We used SIESTA 5.4.2 with PBEsol to calculate the surface energy, electron affinity and minimum direct gap of 13 films with (001) faces that contain oxygen, and the table summarizes what came out.

| crystal | crystal structure | film | surface energy (J/m²) | electron affinity (eV) | minimum direct gap (eV) |
|---|---|---|---|---|---|
| SiO2(001) | P4_12_12 | 5.3 Å | 2.115 | 4.5 | 3.437 |
| SnO2(001) | rutile | 8.0 Å | 2.060 | 6.1 | 0.274 |
| SiGeO4(001) | P2_1/c | 7.0 Å | 1.935 | 4.2 | 2.833 |
| LiAlO2(001) | P4_12_12 | 9.4 Å | 1.885 | 2.6 | 3.825 |
| Al2Ga2SiO8(001) | C2/m | 14.9 Å | 1.757 | 5.0 | 1.667 |
| LaScO3(001) | Pnma | 5.6 Å | 1.316 | 2.0 | 3.457 |
| YNbO4(001) | P2/c | 7.9 Å | 1.075 | 3.6 | 3.596 |
| Ta2O5(001) | C2/m | 3.4 Å | 1.011 | 4.3 | 0.904 |
| ZnO(001) | rock salt | 4.3 Å | 1.009 | 4.1 | 2.546 |
| Ba2TiO4(001) | I4/mmm | 6.7 Å | 0.535 | 1.1 | 1.883 |
| CsReO4(001) | I4_1/amd | 14.7 Å | 0.182 | 3.0 | 4.124 |
| NaClO4(001) | Cmcm | 10.7 Å | 0.156 | 1.8 | 6.069 |
| CsClO4(001) | F-43m | 4.0 Å | 0.099 | 0.9 | 5.849 |

Across the table, the minimum direct gap ranges from 0.274 eV for SnO2(001) to 6.069 eV for NaClO4(001). The minimum direct gap tends to run against the electron affinity, being smaller for most crystals whose electron affinity is larger. YNbO4(001) and Ba2TiO4(001) run against this tendency. Although the electron affinity of YNbO4(001) is larger, 3.6 eV as against 1.1 eV, its minimum direct gap (3.596 eV) is larger than that of Ba2TiO4(001) (1.883 eV).